We calculated the densities of states near the Fermi level of 9 crystals of three elements. The calculations used PBE and were run in CP2K. All structures come from an earlier relaxation with r2SCAN+rVV10. The mean atomic mass is not a result of the calculations. It follows from the formula.

```
crystal         DOS within 0.2 eV of the Fermi level (states/eV per atom)  mean atomic mass (u)
ZnGeSe2 (P4mm)                                                       0.22                 73.99
TaSnTe4 (P2/m)                                                       0.39                135.01
NbWSe4 (P-6m2)                                                       0.45                 98.77
PtWS4 (P2/m)                                                         0.45                 84.53
PtWSe4 (P2/m)                                                        0.51                115.80
ZrTaTe4 (P2/m)                                                       0.53                130.43
TaMoTe4 (P2/m)                                                       0.56                131.22
PtWTe4 (P2/m)                                                        0.57                148.22
TaPtTe4 (P2/m)                                                       0.61                147.74
```

At the top of the range in density of states near the Fermi level is TaPtTe4, with 0.61 states/eV per atom. At the bottom is ZnGeSe2, with 0.22 states/eV per atom. In general, a higher mean atomic mass goes with a higher density of states near the Fermi level.

TaSnTe4 and PtWSe4 go against this. TaSnTe4 has a higher mean atomic mass (135.01 u against 115.80 u), yet its density of states near the Fermi level is lower (0.39 states/eV per atom against 0.51 states/eV per atom). The mean density of states near the Fermi level is 0.39 states/eV per atom for the 3 crystals that contain selenium, and 0.52 states/eV per atom for the others. The series PtWS4 0.45 states/eV per atom, PtWSe4 0.51 states/eV per atom, PtWTe4 0.57 states/eV per atom replaces one element by the next one down its group. The density of states near the Fermi level increases at every step.